## Point defects in crystals that contain platinum: change in volume per atom and distance to the site's neighbours from calculations

The table below lists 13 point defects in crystals that contain platinum with their change in volume per atom and distance to the site's neighbours. All of these values come from SevenNet-l3i5 calculations run in SevenNet.

```
crystal	crystal structure	defect	change in volume (%)	mean distance to neighbours (Å)
Ni3Pt	Cu3Au type	Ir-doped, cell of 32 atoms	-0.6	2.5479
MnFeNi5Pt	Pmm2	Cu-doped, cell of 32 atoms	-1.5	2.6032
Fe2CoPt	P-6m2	11.1% Al	0.8	2.6338
FeCoNiPt	P2/m	12.5% Zn	0.3	2.6497
Co2Cu4Pt	R3m	25% Ag, −3.6% biaxial strain in the (0001) plane	4.5	2.6627
CoCuPt2	Pmmm	25% Pd	-0.2	2.6682
Al2PtRu	Heusler	Au-doped, cell of 32 atoms	0.7	2.6718
CoPtSi2	Pmc2_1	12.5% In	3.7	2.6974
LiMgPtSn	F-43m	Zn-doped, cell of 32 atoms	-0.5	2.7090
Mn2Pt2SnSb	R3m	12.5% Cr	0.1	2.7358
PdPtSi2	Pmn2_1	12.5% Sb	4.3	2.7888
MnPtSb	P4_2/mmc	12.5% Cu	-0.7	2.9542
ZrPtSi	Pnma	12.5% Ti	-1.2	3.0408
```

Of all the crystals here, Co2Cu4Pt with 25% Ag has the largest change in volume per atom, at 4.5 %, and Cu-doped MnFeNi5Pt has the smallest, at −1.5 %. Knowing the distance to the site's neighbours of a crystal here doesn't let you guess its change in volume per atom. There is no clear pattern between them. Group the crystals into those that contain silicon, 3 of them, and the others. The mean change in volume per atom is 2.3 % for the first group and 0.3 % for the second. FeCoNiPt with 12.5% Zn and Co2Cu4Pt with 25% Ag have nearly the same distance to the site's neighbours, 2.6497 Å and 2.6627 Å, but their change in volume per atom differs clearly: 0.3 % against 4.5 %.